**Calculated lattice parameter b, density and volume per atom of crystals of space group Pm that contain phosphorus**

The table below gives lattice parameter b, density and volume per atom for 16 crystals of space group Pm that contain phosphorus, calculated with LDA using VASP 6.6.1. The mean atomic mass in the table is not a result of the calculations. It follows directly from the formula.

| crystal | b (Å) | density (g/cm³) | volume per atom (Å³) | mean atomic mass (u) |
|---|---|---|---|---|
| YAlGa2P4 | 3.9131 | 3.56 | 22.111 | 47 |
| AlGaAsP | 3.9075 | 3.99 | 21.059 | 51 |
| AlGa2InP4 | 3.8998 | 4.00 | 21.011 | 51 |
| AlInAsP | 4.0576 | 4.36 | 23.591 | 62 |
| AlGaSbP | 4.0663 | 4.36 | 23.726 | 62 |
| AlInSbP | 4.2131 | 4.62 | 26.476 | 74 |
| Al2In2As3P | 4.0809 | 4.64 | 24.117 | 67 |
| GaIn5P6 | 4.0711 | 4.80 | 23.901 | 69 |
| Al2In8SbAs3P6 | 4.1519 | 4.90 | 25.490 | 75 |
| AlIn4SbAsP3 | 4.1794 | 4.95 | 26.015 | 78 |
| Al2In8Sb3AsP6 | 4.2309 | 4.99 | 26.598 | 80 |
| GaIn5As2P4 | 4.1167 | 5.13 | 24.760 | 76 |
| GaInAsP | 4.0342 | 5.17 | 23.316 | 73 |
| GaIn5As3P3 | 4.1469 | 5.29 | 25.175 | 80 |
| Ta2VPO10 | 3.5395 | 6.78 | 10.558 | 43 |
| Zr4Bi5P3 | 3.6630 | 8.91 | 23.347 | 125 |

The largest lattice parameter b here is that of Al2In8Sb3AsP6, 4.2309 Å, and the smallest is that of Ta2VPO10, 3.5395 Å. As a rule, the lattice parameter b is larger where the volume per atom is larger. This is a tendency, not a strict law. Zr4Bi5P3 and YAlGa2P4 go against this tendency. Zr4Bi5P3 has the larger volume per atom of the two (23.347 Å³ against 22.111 Å³), yet its lattice parameter b (3.6630 Å) is smaller than that of YAlGa2P4 (3.9131 Å). Of the crystals in the table, 11 contain indium. Their lattice parameter b averages 4.1075 Å, while the other crystals average 3.8179 Å.